# Calculated band gaps of crystals of three elements

The table below lists the band gaps of 10 crystals of three elements, as calculated with LAK in VASP. All structures used here had been relaxed beforehand, with PBE. No calculation is needed for the mean atomic mass, which is determined by the formula of each crystal.

| crystal | mean atomic mass (u) | band gap (eV) |
|---|---|---|
| NiPtSi2 (Pmn2_1) | 77 | 0.00 |
| CaMgSn2 (P4/mmm) | 75 | 0.00 |
| HfCo3B2 (P6/mmm) | 63 | 0.00 |
| Y2GeS4 (I-4m2) | 54 | 1.73 |
| Nb2BO (R-3m) | 53 | 0.00 |
| AlInP2 (R3m) | 51 | 2.08 |
| HfTiO4 (P-4m2) | 48 | 2.95 |
| Si2GeC (R3m) | 35 | 0.00 |
| Si3Ge3N8 (R-3m) | 30 | 2.62 |
| LiBO2 (I-42d) | 12 | 8.31 |

The mean atomic mass and the band gap are seen to move in opposite directions in most cases, so that crystals with a higher mean atomic mass tend to show a smaller band gap. Exceptions do occur. For Y2GeS4, a mean atomic mass of 54 u is found together with a band gap of 1.73 eV, and for Si2GeC, a mean atomic mass of 35 u together with a band gap of 0.00 eV. Thus Y2GeS4 has the higher mean atomic mass, but its band gap is larger. If the crystals that contain oxygen are taken separately, 3 in number, their mean band gap is found to be 3.75 eV, compared with 0.92 eV for the remainder.